The following table collects the elastic constant C44, c-axis product of resistivity and mean free path, c-axis Drude plasma energy and elastic constant C12 for 14 crystals of space group I4/mmm. Every entry comes from a calculation with PBEsol in the unnamed code.

\begin{tabular}{lrrrr}
\hline
crystal & C44 (GPa) & c-axis product of resistivity and mean free path (×10⁻¹⁶ Ω m²) & c-axis Drude plasma energy (eV) & C12 (GPa) \\
\hline
Nb2VCN2 & 115 & 9.812 & 5.078 & 287.90 \\
TaAs2 & 77 & 7.698 & 8.058 & 121.25 \\
ZrTiGe & 56 & 20.758 & 3.124 & 126.03 \\
TaPd2 & 93 & 13.931 & 4.146 & 259.32 \\
Zr2VN3 & 104 & 26.508 & 3.269 & 202.01 \\
Al3Mo2 & 100 & 13.953 & 3.955 & 147.67 \\
Ta2NbC3 & 186 & 20.759 & 4.407 & 258.98 \\
Nb2CuRu & 106 & 7.868 & 5.470 & 223.96 \\
Pd3Mo & 140 & 20.055 & 2.934 & 211.77 \\
Ag3Pt & 69 & 10.564 & 6.694 & 130.21 \\
TiNb2CN2 & 125 & 26.369 & 3.239 & 292.80 \\
Ti2MoCN2 & 146 & 22.444 & 3.048 & 260.84 \\
InNi2Cu & 93 & 6.527 & 7.417 & 125.21 \\
Nb2W3 & 94 & 9.406 & 6.768 & 178.09 \\
\hline
\end{tabular}

Reading down the c-axis product of resistivity and mean free path column, Zr2VN3 has the largest value at 26.508 ×10⁻¹⁶ Ω m², and InNi2Cu has the smallest at 6.527 ×10⁻¹⁶ Ω m². Here the two properties run against each other: where the c-axis product of resistivity and mean free path is larger, the c-axis Drude plasma energy is usually lower.

A departure from this is found for Zr2VN3 and Pd3Mo. Although the c-axis product of resistivity and mean free path of Zr2VN3 is larger (26.508 ×10⁻¹⁶ Ω m² versus 20.055 ×10⁻¹⁶ Ω m²), its c-axis Drude plasma energy is higher (3.269 eV versus 2.934 eV). Splitting the table helps here. The 3 crystals that contain titanium average 23.190 ×10⁻¹⁶ Ω m² in c-axis product of resistivity and mean free path, while the rest average 13.371 ×10⁻¹⁶ Ω m².